**Worked example with sulfur-doped crystals and their change in volume per atom and distance to the site's neighbours**

We calculated the change in volume per atom and distance to the site's neighbours for 7 sulfur-doped crystals and collected the results in the table below. The method was PBE, and the program was VASP 6.6.1.

```
crystal   crystal structure                     defect  change in volume (%)  mean distance to neighbours (Å)
La2SeO2               P-3m1  S-doped, cell of 30 atoms                 −0.77                           3.0977
Li3P               P6_3/mmc  S-doped, cell of 24 atoms                 −0.63                           2.6786
InAlSb2                 R3m  S-doped, cell of 28 atoms                 −0.88                           2.6364
Al5GaAs6                 Cm  S-doped, cell of 36 atoms                  0.14                           2.4917
AlP             zinc blende  S-doped, cell of 32 atoms                 −0.55                           2.4589
AgO                P4_2/mmc  S-doped, cell of 32 atoms                  2.69                           2.3537
GaN             zinc blende  S-doped, cell of 32 atoms                  4.82                           2.3150
```

Next we compared the change in volume per atom with the distance to the site's neighbours. Crystals with a larger change in volume per atom mostly had a smaller distance to the site's neighbours, though not in every case. The trend breaks for S-doped La2SeO2 and S-doped InAlSb2. Although the change in volume per atom of S-doped La2SeO2 is larger (−0.77 %, compared with −0.88 % for S-doped InAlSb2), the distance to the site's neighbours of S-doped La2SeO2 is larger (3.0977 Å, compared with 2.6364 Å). Of all the crystals, S-doped La2SeO2 had the largest distance to the site's neighbours (3.0977 Å), while S-doped GaN had the smallest (2.3150 Å).